The following table presents the defect formation energy and gap between filled and empty levels of 16 point defects in crystals that contain calcium, as calculated with r2SCAN using the unnamed plane-wave code.

| crystal | crystal structure | defect | defect formation energy (eV) | gap between filled and empty levels (eV) |
|---|---|---|---|---|
| BaCaAu2Sb2 | P-3m1 | Ca vacancy, cell of 23 atoms | 3.48 | 0.000 |
| CaI2 | Pnnm | Ca interstitial, cell of 25 atoms | 1.44 | 0.000 |
| CaLa2S4 | I-42d | La interstitial, cell of 29 atoms | 4.08 | 0.000 |
| Ca3GeO | Imma | H interstitial, cell of 31 atoms | 0.68 | 0.000 |
| Ca3Ag3SbAs2 | P-62m | Ag-on-As antisite, cell of 27 atoms | 3.11 | 0.000 |
| CaC2 | I4/mmm | Ca vacancy, cell of 47 atoms | 8.96 | 0.000 |
| CaFeSeO | Pnma | Fe vacancy, cell of 31 atoms | 0.93 | 0.283 |
| CsCaH3 | R-3m | H vacancy, −1% biaxial strain in the (111) plane, cell of 44 atoms | 1.37 | 0.809 |
| Ba3CaCl4F4 | I4mm | Cl vacancy (13-fold site), cell of 23 atoms | 4.87 | 0.837 |
| CaO | I4/mmm | O vacancy, +3% biaxial strain in the (001) plane, cell of 31 atoms | 7.04 | 0.877 |
| CaF2 | Pnma | F vacancy (3-fold site), cell of 23 atoms | 0.69 | 1.165 |
| CaCN2 | R-3m | C vacancy, cell of 51 atoms | 3.47 | 1.742 |
| CaTi2PbO6 | P4mm | Pb-on-Ca antisite, cell of 40 atoms | 4.17 | 2.357 |
| CaCl2O4 | – | O vacancy, sheet, cell of 27 atoms | 0.27 | 3.190 |
| Ba2CaWO6 | I4/m | Ba-on-Ca antisite, cell of 40 atoms | 2.75 | 3.260 |
| CaSO4 | Cmcm | O vacancy (site 1 of 2), cell of 47 atoms | 3.23 | 6.070 |

The defect formation energy does not follow the gap between filled and empty levels in any recognizable way across the crystals listed. Of all the entries, the Ca vacancy in CaC2 shows the highest defect formation energy (8.96 eV), while the O vacancy in CaCl2O4 shows the lowest defect formation energy (0.27 eV). Energies are given for neutral defects, with the pure elements serving as the reference for atoms added or removed.